Formation energy and lattice parameter a in crystals of space group P4/mmm that contain sulfur

The formation energy and lattice parameter a of 8 crystals of space group P4/mmm that contain sulfur follow. They were calculated with CP2K, using rev-vdW-DF2.

```
crystal    formation energy (eV/atom)  a (Å)
NaLiSc2S4                     -1.7878  5.328
Hf2SeSCl4                     -1.4898  5.010
Hf2SeSF4                      -2.7993  4.112
MgSnSeS                       -0.8199  4.094
CaYAsS                        -1.9443  4.066
Cd2SeS                        -0.5844  3.972
Zn3SnS4                       -0.5766  3.799
SiH2S                          0.1497  3.359
```

The formation energy and the lattice parameter a tend to move in opposite directions. A higher formation energy usually comes with a smaller lattice parameter a. Compare NaLiSc2S4 and Hf2SeSF4. The formation energy of NaLiSc2S4 is higher: -1.7878 eV/atom against -2.7993 eV/atom. But its lattice parameter a is larger: 5.328 Å against 4.112 Å. NaLiSc2S4 has the largest lattice parameter a in the table, 5.328 Å. SiH2S has the smallest lattice parameter a, 3.359 Å.

A calculated result says nothing about synthesis. Some of these crystals are known only on paper.